# Calculated bulk modulus and minimum direct gap for crystals of space group Pm

The table lists the bulk modulus and minimum direct gap of 12 crystals of space group Pm, calculated with PBEsol in Quantum ESPRESSO. The mean atomic mass is not a calculated result. It follows directly from the formula.

| crystal | mean atomic mass (u) | bulk modulus (GPa) | minimum direct gap (eV) |
|---|---|---|---|
| MgBe3O4 | 14.4 | 181 | 5.493 |
| B4PN3 | 14.5 | 286 | 1.533 |
| ScAlB2N4 | 18.7 | 217 | 2.401 |
| Al4PN3 | 22.6 | 153 | 0.469 |
| ZnBe2CdO4 | 32.5 | 151 | 1.436 |
| ScAlIn2N4 | 44.7 | 151 | 0.973 |
| Zn3CdSeS3 | 60.5 | 71 | 1.502 |
| Mg2ZnCdSe4 | 67.8 | 53 | 1.321 |
| Zn4TeSe2S | 72.4 | 63 | 0.657 |
| Hf5GeN8 | 76.9 | 130 | 1.344 |
| Mg2ZnCdTe4 | 92.1 | 41 | 1.229 |
| CsRbGe2I6 | 112.5 | 8 | 2.270 |

The bulk modulus ranges from 8 GPa for CsRbGe2I6 to 286 GPa for B4PN3. Compared pair by pair, the crystal whose bulk modulus is higher usually has the lower mean atomic mass. The tendency does not hold for Hf5GeN8 and Mg2ZnCdSe4. Although Hf5GeN8 has a higher bulk modulus (130 GPa against 53 GPa), its mean atomic mass of 76.9 u is higher than the 67.8 u of Mg2ZnCdSe4. For the 5 entries that contain nitrogen, the mean bulk modulus comes to 187 GPa. The other entries average 81 GPa.